# Calculated elastic constant C33, elastic constant C11, formation energy and density of crystals that contain tantalum

Using UPET, I obtained the elastic constant C33, elastic constant C11, formation energy and density of 8 crystals that contain tantalum at the PET-OMAD-S level. These calculated values are listed in the table.

\begin{tabular}{lrrrr}
\hline
crystal & C33 (GPa) & C11 (GPa) & formation energy (eV/atom) & density (g/cm³) \\
\hline
TaVC2 (P4/mmm) & 636 & 522.22 & -0.5564 & 10.63 \\
Ta3Nb2VN6 (P31m) & 604 & 465.72 & -1.2928 & 10.87 \\
TaNbRu6 (P4/mmm) & 385 & 386.52 & -0.1646 & 12.80 \\
TaMoN (R3m) & 465 & 413.46 & -0.6721 & 13.00 \\
TaCu (R-3m) & 298 & 252.67 & 0.2591 & 13.53 \\
ZrTaW2N4 (R-3m) & 417 & 383.64 & -0.7547 & 13.78 \\
ZrTiTa12 (R-3) & 199 & 194.86 & 0.0339 & 15.40 \\
TaNbIr6 (P-6m2) & 642 & 571.43 & -0.6593 & 20.30 \\
\hline
\end{tabular}

As a rule, though not without exception, a crystal with a higher elastic constant C11 also has a higher elastic constant C33 here. An exception is TaNbRu6: its elastic constant C11 of 386.52 GPa is higher than that of ZrTaW2N4 (383.64 GPa), but its elastic constant C33 is lower, 385 GPa compared with 417 GPa. Splitting the table, the 3 crystals that contain niobium average 474.56 GPa in elastic constant C11, while the others average 353.37 GPa.